Crystals of space group P6_3/mmc: densities of states near the Fermi level

In the table, 9 crystals of space group P6_3/mmc are given with their densities of states near the Fermi level, which were obtained from rVV10 calculations in VASP 6.6.1. All structures had been relaxed beforehand, with PBE. The mean atomic mass is not a calculated result but follows from the formula.

| crystal | DOS within 0.2 eV of the Fermi level (states/eV per atom) | mean atomic mass (u) |
|---|---|---|
| Cu3Pt2 | 1.011 | 116 |
| Co | 0.955 | 59 |
| Ir2N | 0.943 | 133 |
| Mo2N | 0.816 | 69 |
| ScHf3 | 0.737 | 145 |
| Tc2N | 0.536 | 69 |
| Ta2N | 0.506 | 125 |
| Re2N | 0.378 | 129 |
| Pt2Si3 | 0.317 | 95 |

Among the listed crystals, the density of states near the Fermi level is highest for Cu3Pt2, at 1.011 states/eV per atom, and lowest for Pt2Si3, at 0.317 states/eV per atom. No clear relation between density of states near the Fermi level and mean atomic mass is seen in this table. The density of states near the Fermi level of Co, 0.955 states/eV per atom, is close to that of Ir2N, 0.943 states/eV per atom. The mean atomic mass, however, is 59 u for Co and 133 u for Ir2N.